Work function and surface energy of films with (010) faces

For 13 films with (010) faces, the table gives work function and surface energy. The values come from r2SCAN calculations run in the unnamed code.

| crystal | crystal structure | film | work function (eV) | surface energy (J/m²) |
|---|---|---|---|---|
| Hf2TiCN2(010) | Imm2 | 4.5 Å | 2.4 | 1.775 |
| TiAl(010) | C2/m | 10.2 Å | 3.4 | 2.008 |
| Ti2CN(010) | C2/m | 7.5 Å | 3.5 | 3.402 |
| MgAl5(010) | C2/m | 7.3 Å | 3.9 | 0.969 |
| InSn(010) | Cmme | 6.9 Å | 4.0 | 0.403 |
| TiNbO4(010) | Cmmm | 10.2 Å | 4.1 | 0.697 |
| NiSb2(010) | Pnnm | 9.4 Å | 4.7 | 0.811 |
| TiMo(010) | Cmmm | 16.4 Å | 4.7 | 2.333 |
| Ni2Pd3PtSi3(010) | Amm2 | 10.6 Å | 4.7 | 1.978 |
| AlCu(010) | C2/m | 4.0 Å | 4.7 | 1.406 |
| CoPtSi2(010) | Pmc2_1 | 17.7 Å | 4.7 | 2.220 |
| Al5Ni2Cu3(010) | Cm | 8.0 Å | 4.8 | 1.683 |
| Cd5HgO6(010) | C2/m | 15.0 Å | 4.8 | 1.508 |

In this table, work function and surface energy show no clear relation. Averaged over the 5 crystals that contain titanium, the work function is 3.6 eV. The remaining crystals average 4.5 eV.